Sheets that contain vanadium: calculated density of states near the Fermi level and maximum atomic spin moment

Calculations with LDA in SIESTA provided the density of states near the Fermi level and maximum atomic spin moment of the 16 sheets that contain vanadium listed here. The structures used here had been relaxed with PBE+D3(BJ) in a previous step.

| crystal | form | DOS within 0.2 eV of the Fermi level (states/eV per atom) | max. spin moment of an atom (μB) |
|---|---|---|---|
| VPBr | 4 layers | 1.01 | 0.2 |
| NbVS4 | 2 layers | 0.86 | 0.5 |
| VBrO | 2 layers | 0.85 | 1.9 |
| VSe2 | 2 layers | 0.79 | 0.0 |
| VMn2SbTe5 | 2 layers | 0.70 | 4.1 |
| HfVTe4 | single layer | 0.59 | 1.6 |
| TiVS4 | 2 layers | 0.59 | 0.1 |
| ZrHfVSe6 | 2 layers | 0.56 | 1.9 |
| Hf2VSe6 | single layer | 0.53 | 1.2 |
| HfVS4 | 2 layers | 0.53 | 0.9 |
| HfVSe4 | single layer | 0.51 | 1.2 |
| Hf2VSe2S4 | 2 layers | 0.49 | 1.1 |
| VSnSe2S2 | single layer | 0.48 | 0.8 |
| VSnS4 | single layer | 0.47 | 0.7 |
| Ta3VSe8 | single layer | 0.45 | 0.6 |
| Zr2HfVSe8 | 2 layers | 0.43 | 1.2 |

The maximum atomic spin moment does not follow the density of states near the Fermi level in any clear way here.